**Calculated density of states near the Fermi level, mean nearest-neighbour distance and work function of films with (001) faces**

For 9 films with (001) faces, the density of states near the Fermi level, mean nearest-neighbour distance and work function were determined by calculation. The method was PBEsol and the code was the unnamed code.

```
crystal,crystal structure,film,DOS within 0.2 eV of the Fermi level (states/eV per atom),mean nearest-neighbour distance (Å),work function (eV)
Lu2Sc3As5(001),–,"14 Å, Lu at the surface",0.138,2.699,4.161
Th3Sc2N5(001),–,"13 Å, Sc at the surface",0.217,2.248,2.898
Th3Zr2N5(001),–,"13 Å, Zr at the surface",0.432,2.309,2.937
YS(001),–,"11 Å, Y at the surface",0.511,2.689,2.457
ThN(001),rock salt,10.2 Å,0.574,2.431,2.192
GdYS2(001),–,"11 Å, Gd at the surface",0.933,2.695,2.317
Sc2Hf4Ta9(001),–,"9 Å, Sc at the surface",1.152,2.740,3.245
Zr2Hf4Ta9(001),–,"9 Å, Zr at the surface",1.195,2.742,3.352
Hf2Ta3(001),C2/m,11.6 Å,1.337,2.762,3.456
```

Of the crystals considered, Hf2Ta3(001) has the highest density of states near the Fermi level, at 1.337 states/eV per atom, whereas Lu2Sc3As5(001) has the lowest, at 0.138 states/eV per atom. A larger mean nearest-neighbour distance is, for the most part, accompanied by a higher density of states near the Fermi level. Comparing Lu2Sc3As5(001) with ThN(001) illustrates a departure from the trend. With a mean nearest-neighbour distance of 2.699 Å against 2.431 Å, Lu2Sc3As5(001) might be expected to follow the pattern, yet its density of states near the Fermi level of 0.138 states/eV per atom is lower than the 0.574 states/eV per atom found for ThN(001). The mean density of states near the Fermi level is 1.228 states/eV per atom for the 3 crystals that contain tantalum and 0.468 states/eV per atom for all others.